Below are volume per atom, formation energy and density for 15 crystals that contain tantalum. The values come from MACE-MPA-0+D3(BJ) calculations run in MACE 0.3.16. Mean atomic mass is a property of the formula, not a result of these runs.

```
crystal	mean atomic mass (u)	volume per atom (Å³)	formation energy (eV/atom)	density (g/cm³)
YTaO4 (P2/c)	56	12.4	-3.4847	7.4
Ba2ScTaO6 (Fm-3m)	60	14.1	-3.4287	7.0
ScTaO4 (P2/c)	48	11.8	-3.4128	6.8
Y2TaNbO8 (C2)	48	12.5	-3.3975	6.4
LuTa3O9 (Pnma)	66	11.5	-3.2296	9.6
ScTaNbAlO8 (Cm)	39	13.0	-3.1431	5.0
ScTa2InO8 (P2)	54	12.0	-2.9836	7.5
LiTaO3 (R-3)	47	11.2	-2.8748	7.0
Ta2O5 (I4/mmm)	63	18.8	-2.8468	5.6
NaTaO3 (cubic perovskite)	50	12.5	-2.8402	6.7
NaLiTa2O6 (Amm2)	49	12.5	-2.8165	6.5
LaTa2AgO7 (P4/mmm)	66	14.9	-2.7294	7.3
Li2TaNbO6 (C2/m)	38	11.9	-2.7206	5.3
TaInO4 (P2/c)	60	12.3	-2.5664	8.1
TaAsO4 (Pnna)	53	13.5	-2.3100	6.5
```

Sorting by density does not bring out any clear order in formation energy. The density of YTaO4 (7.4 g/cm³) hardly differs from that of LaTa2AgO7 (7.3 g/cm³). Their formation energy, at -3.4847 eV/atom and -2.7294 eV/atom, differs a good deal.